Density, band gap and volume per atom across crystals of space group R3m that contain selenium

Calculations with r2SCAN in GPAW gave the density, band gap and volume per atom listed here. The table holds 13 crystals of space group R3m that contain selenium. The mean atomic mass is not a calculated result. It follows from the formula.

```
crystal	density (g/cm³)	band gap (eV)	mean atomic mass (u)	volume per atom (Å³)
AuBiTeSe	9.6	0.000	153.13	26.478
InTlSe2	7.3	0.583	119.29	27.085
InTlSeS	7.0	0.608	107.56	25.604
GaTlSeS	7.0	0.148	96.28	22.956
AlAuSe2	6.1	0.000	95.47	25.878
GaInSe2	5.8	0.000	85.62	24.594
InAgSe2	5.6	0.000	95.16	28.296
VCu3Se3S	5.0	0.992	63.82	21.330
ZnBeSe2	4.8	2.903	58.08	19.921
AlAgSe2	4.8	0.000	73.20	25.171
AlCuSe2	4.7	0.000	62.12	21.933
VCu3SeS3	4.3	1.109	52.09	20.172
NaSeCN	2.5	3.553	31.99	21.602
```

The volume per atom of AlCuSe2 is 21.933 Å³. For NaSeCN, it is 21.602 Å³, nearly the same. But the band gap values are 0.000 eV and 3.553 eV. Crystals with a larger volume per atom mostly have a smaller band gap. InTlSe2 and GaInSe2 are one exception. The volume per atom of InTlSe2 is larger (27.085 Å³ against 24.594 Å³). But its band gap is larger (0.583 eV against 0.000 eV).